The minimum direct gaps given here for 7 crystals of space group P6/mmm that contain oxygen were calculated, with HSE06@PBE as the method and GPAW as the code. Before these calculations, the structures had been relaxed with PBE. No calculation was needed for the mean atomic mass, which is given by the formula.

| crystal | mean atomic mass (u) | minimum direct gap (eV) |
|---|---|---|
| La2O3 | 65 | 3.53 |
| WO3 | 58 | 2.91 |
| KAs4BrO6 | 43 | 4.25 |
| Y2O3 | 45 | 3.96 |
| KAs4ClO6 | 39 | 4.48 |
| In2O3 | 56 | 2.13 |
| KAs4IO6 | 47 | 3.88 |

In most cases, the crystal with the higher mean atomic mass has the smaller minimum direct gap. Compare La2O3 and In2O3: La2O3 has a higher mean atomic mass, 65 u against 56 u, and still its minimum direct gap of 3.53 eV is larger than the 2.13 eV of In2O3. For KAs4ClO6 4.48 eV, KAs4BrO6 4.25 eV, KAs4IO6 3.88 eV, where one element moves down a group, the minimum direct gap falls at every step. Averaged over the 3 crystals that contain potassium, the minimum direct gap is 4.20 eV. For the rest it is 3.13 eV. The largest minimum direct gap belongs to KAs4ClO6, at 4.48 eV. The smallest belongs to In2O3, at 2.13 eV.